I ran PBEsol calculations in GPAW on 14 crystals that contain selenium, and the table below collects their effective electron mass, shear modulus, Poisson's ratio and longitudinal speed of sound.

```
crystal      structure  electron mass (mₑ)  shear modulus (GPa)  Poisson's ratio  longitudinal speed of sound (km/s)
Sn2SeO3           R-3m                0.26                 43.5           0.2584                                 4.7
Zn4Te2SeS        P-42m                0.10                 27.1           0.2995                                 4.2
Zn3PbSe2S2        Cmm2                0.27                 13.0           0.3748                                 3.4
Li2AlInSe4         I-4                0.25                 14.7           0.3227                                 3.7
LiGa2AgSe4         I-4                0.14                 17.5           0.3393                                 3.8
Li4SeS            R-3m                0.38                 29.2           0.1996                                 5.8
Li2Ga2Te3Se       Fmm2                0.19                 13.0           0.3314                                 3.3
MgAlSe2I          P2/m                0.19                 17.4           0.2817                                 3.7
Na2Zn2SeC         P4mm                0.12                 23.1           0.1858                                 3.7
GeSnSeS         Pmc2_1                0.18                 24.9           0.2380                                 3.6
ZnCdTeSe          Pmm2                0.07                 19.4           0.3333                                 3.7
ZrSnSe4            I-4                0.67                  6.5           0.2997                                 2.2
ZnGaInSe4          I-4                0.11                 21.9           0.2664                                 3.6
RuTeSe          Pmn2_1                0.75                 78.7           0.2548                                 5.3
```

Across this table, knowing the effective electron mass says little about the Poisson's ratio.